## Table: density and mean nearest-neighbour distance of crystals that contain carbon

Calculated values of density and mean nearest-neighbour distance for 14 crystals that contain carbon are given below. All runs used SevenNet-0+D3(BJ) in SevenNet. The calculations left open whether each of these crystals can be made. Some were only ever described on paper.

| crystal | density (g/cm³) | mean nearest-neighbour distance (Å) |
|---|---|---|
| Al4C3 (R-3m) | 3.0 | 1.96 |
| GeSiC2 (P-4m2) | 4.7 | 1.92 |
| Si7SnC8 (R3m) | 3.9 | 1.90 |
| CsCdCO3F (P-6m2) | 4.8 | 1.85 |
| KPbCO3F (P-6m2) | 4.6 | 1.85 |
| KCaCO3F (P-6m2) | 2.6 | 1.78 |
| Si2CN4 (P2_1/m) | 3.2 | 1.58 |
| CS2 (Pbcn) | 1.5 | 1.55 |
| NaCO2 (P2_1/c) | 2.4 | 1.53 |
| CaCO3 (R-3c) | 2.7 | 1.51 |
| CaCO3 (Pnma) | 2.6 | 1.51 |
| SiGeCO6 (P2) | 3.1 | 1.50 |
| CF4 (C2/c) | 2.1 | 1.34 |
| H4C9N2O (C2/m) | 1.7 | 1.21 |

In most cases, a crystal with a higher density also showed a larger mean nearest-neighbour distance. One case ran the other way: SiGeCO6, with the higher density (3.1 g/cm³ against 1.5 g/cm³ for CS2), had a mean nearest-neighbour distance of 1.50 Å, smaller than the 1.55 Å of CS2. The density ranged from 1.5 g/cm³ for CS2 up to 4.8 g/cm³ for CsCdCO3F.